For 13 crystals that contain scandium, the band gaps were calculated with SCAN using VASP 6.6.1 and are given below. Prior to these calculations, the structures were relaxed with PBE. The mean atomic mass is not a result of the calculations but follows from the chemical formula.

| crystal | band gap (eV) | mean atomic mass (u) |
|---|---|---|
| ScAuGe (half-Heusler) | 0.43 | 105 |
| ScGaBi2O6 (R3) | 3.29 | 63 |
| ScVSbP (P6_3mc) | 0.00 | 62 |
| LaScO3 (C2/m) | 4.12 | 46 |
| ScAlIn2N4 (Cm) | 1.44 | 45 |
| Y3Sc2GaN6 (P4mm) | 0.64 | 43 |
| YSc2N3 (Immm) | 0.42 | 37 |
| Sc2GaN3 (Immm) | 1.29 | 34 |
| Sc3GaN4 (P6_3mc) | 1.28 | 33 |
| Sc3CoC4 (Immm) | 0.00 | 30 |
| ScBP2 (C2/m) | 0.00 | 29 |
| Sc3AlN4 (R-3m) | 0.64 | 27 |
| Sc2AlN3 (I4/mmm) | 0.69 | 26 |

ScGaBi2O6 and ScVSbP are nearly alike in mean atomic mass (63 u and 62 u) yet differ clearly in band gap (3.29 eV and 0.00 eV). No consistent connection is found here between mean atomic mass and band gap.